## Computed change in volume per atom and distance to the site's neighbours for point defects in crystals that contain tin

We calculated the change in volume per atom and distance to the site's neighbours of 8 point defects in crystals that contain tin with PBE as implemented in GPAW, and the table that follows reports the values obtained.

| crystal | crystal structure | defect | change in volume (%) | mean distance to neighbours (Å) |
|---|---|---|---|---|
| BaSnO3 | cubic perovskite | 25% K | -0.39 | 2.99 |
| SnPbTeS | R3m | 25% Ga | -2.38 | 2.95 |
| GeSn | wurtzite | 5.56% Sb | 1.89 | 2.88 |
| Si2Ge3Sn | Imm2 | Sb-doped, +2.4% biaxial strain in the (001) plane, cell of 30 atoms | 0.79 | 2.73 |
| Ge5Sn | I-4m2 | Sb-doped, cell of 30 atoms | 1.02 | 2.69 |
| SiGe2Sn | P3m1 | 25% Sb | 0.48 | 2.66 |
| SiSn | Pmma | 25% Ga | 1.73 | 2.56 |
| GeSn2N4 | Pm | 25% Al | -4.58 | 1.93 |

In the present set, the change in volume per atom varies without any clear dependence on the distance to the site's neighbours. Within the table, BaSnO3 with 25% K has the largest distance to the site's neighbours, at 2.99 Å, while GeSn2N4 with 25% Al has the smallest, at 1.93 Å.